So we have 7 crystals that contain cadmium. For each, the table shows the elastic constant C44, shear modulus, mean nearest-neighbour distance and transverse speed of sound, calculated with LDA. The code was CP2K.

| crystal | structure | C44 (GPa) | shear modulus (GPa) | mean nearest-neighbour distance (Å) | transverse speed of sound (km/s) |
|---|---|---|---|---|---|
| Zn3CdO4 | P-4m2 | 45 | 30.99 | 1.9840 | 2.23 |
| CaCd3 | Cu3Au type | 29 | 20.76 | 3.1816 | 1.74 |
| CdSnSb2 | I-42d | 28 | 21.02 | 2.7788 | 1.88 |
| Zn2CdS3 | P3m1 | 24 | 28.44 | 2.3285 | 2.49 |
| Zn2CdTe3 | P3m1 | 19 | 21.40 | 2.6370 | 1.90 |
| ZnCdTeSe | P3m1 | 16 | 20.42 | 2.5194 | 1.87 |
| Cd2HgTe3 | P3m1 | 13 | 14.52 | 2.7944 | 1.48 |

The transverse speed of sound and the mean nearest-neighbour distance mostly pull in opposite directions. The crystals with the higher transverse speed of sound tend to have the smaller mean nearest-neighbour distance. The trend isn't perfect. Compare CaCd3 with Cd2HgTe3. Transverse speed of sound: 1.74 km/s and 1.48 km/s. Mean nearest-neighbour distance: 3.1816 Å and 2.7944 Å. So CaCd3 has the higher transverse speed of sound, but its mean nearest-neighbour distance is larger. Which crystal has the largest mean nearest-neighbour distance? That's CaCd3, at 3.1816 Å. The smallest belongs to Zn3CdO4, at 1.9840 Å.